## Table: density and mean nearest-neighbour distance of crystals of space group C222

Here we look at 12 crystals of space group C222. For each one the table gives density and mean nearest-neighbour distance, calculated with r2SCAN using VASP 6.6.1.

| crystal | density (g/cm³) | mean nearest-neighbour distance (Å) |
|---|---|---|
| Sr2AuPd3Ge4 | 8.050 | 2.6974 |
| HfTa2Ge6 | 10.956 | 2.6762 |
| Ti2TaSi6 | 5.811 | 2.5575 |
| In8AgAu | 8.101 | 2.8619 |
| Ta2NbGe6 | 10.226 | 2.6606 |
| TiV3O8 | 4.149 | 1.9137 |
| ZrTi3S8 | 3.221 | 2.4143 |
| AlIn2Sb3 | 5.187 | 2.7391 |
| AgAuBi8 | 10.861 | 2.9539 |
| Si2GeO6 | 2.856 | 1.6226 |
| Zr3HfSe8 | 5.585 | 2.6532 |
| ZrHfTi2Si4Ge4 | 6.628 | 2.6277 |

The largest mean nearest-neighbour distance in this set belongs to AgAuBi8, and the smallest mean nearest-neighbour distance belongs to Si2GeO6. Their values are 2.9539 Å and 1.6226 Å. On the whole, a larger mean nearest-neighbour distance goes with a higher density in this table. A few crystals may not follow this.

The tendency does not hold everywhere. Take In8AgAu and HfTa2Ge6. The mean nearest-neighbour distance of In8AgAu is 2.8619 Å and that of HfTa2Ge6 is 2.6762 Å, so In8AgAu has the larger mean nearest-neighbour distance. Even so, the density of In8AgAu is lower than that of HfTa2Ge6, 8.101 g/cm³ compared with 10.956 g/cm³. Another exception is AlIn2Sb3 compared with Ta2NbGe6. AlIn2Sb3 has the larger mean nearest-neighbour distance, 2.7391 Å against 2.6606 Å. Yet its density is lower, 5.187 g/cm³ compared with 10.226 g/cm³. Although HfTa2Ge6 and ZrHfTi2Si4Ge4 agree closely in mean nearest-neighbour distance (2.6762 Å against 2.6277 Å), they differ clearly in density. The values are 10.956 g/cm³ and 6.628 g/cm³.